For 20 point defects in crystals that contain cobalt, the maximum atomic spin moment and density of states near the Fermi level were calculated with PBE, using Quantum ESPRESSO 7.5, and the results are collected in the following table.

| crystal | crystal structure | defect | max. spin moment of an atom (μB) | DOS within 0.4 eV of the Fermi level (states/eV per atom) |
|---|---|---|---|---|
| Co3W | Cu3Au type | B interstitial, cell of 33 atoms | 0.22 | 0.79 |
| NbCo2 | cubic Laves | Ti-doped, cell of 24 atoms | 0.34 | 1.58 |
| TiAl6Co7 | P4/mmm | 8.33% Ge | 0.39 | 0.56 |
| Al2CoCu | P4/mmm | Al-on-Cu antisite, cell of 32 atoms | 0.46 | 0.39 |
| TiNbCo4 | F-43m | Nb-on-Ti antisite, cell of 24 atoms | 0.47 | 1.51 |
| TaCo6W | P-6m2 | 8.33% Ni | 0.52 | 0.84 |
| Al3CoAg2 | P3m1 | Ge-doped, cell of 24 atoms | 0.53 | 0.49 |
| Ti4Co7Ge6 | Im-3m | 14.3% Au | 0.66 | 0.77 |
| Al2CoNi | P2/m | 25% Cu | 0.74 | 0.70 |
| CoSi | CsCl type | Fe-doped, cell of 32 atoms | 1.07 | 0.61 |
| Fe3CoB4 | Pm | 12.5% P | 1.13 | 0.77 |
| CoNiCu2 | Cm | Al-doped, cell of 24 atoms | 1.68 | 0.93 |
| FeCoMo4B4 | P4/m | 25% Ga | 1.97 | 0.69 |
| CoRh | R-3m | Au-doped, cell of 32 atoms | 2.02 | 1.31 |
| CoPd3 | Cu3Au type | Pd-on-Co antisite, cell of 32 atoms | 2.19 | 1.40 |
| Co2SiO4 | spinel | Ga-doped, cell of 28 atoms | 2.57 | 0.63 |
| Fe3Co5 | Pmm2 | 16.7% Ru | 2.78 | 0.97 |
| FeCoPd | I4mm | Pd vacancy, cell of 26 atoms | 2.94 | 0.95 |
| MnCo2Ge | Heusler | Ge-on-Co antisite, cell of 32 atoms | 3.04 | 0.41 |
| MnCoNiSn | F-43m | Ni-on-Mn antisite, cell of 32 atoms | 3.43 | 0.74 |

When the density of states near the Fermi level is compared with the maximum atomic spin moment, no consistent pattern is found for these crystals. For the 4 crystals that contain aluminium, the density of states near the Fermi level averages 0.54 states/eV per atom. The remaining crystals average 0.93 states/eV per atom. At one end of the range lies Ti-doped NbCo2, whose density of states near the Fermi level of 1.58 states/eV per atom is the highest in the table. At the other end lies the Al-on-Cu antisite in Al2CoCu, with 0.39 states/eV per atom.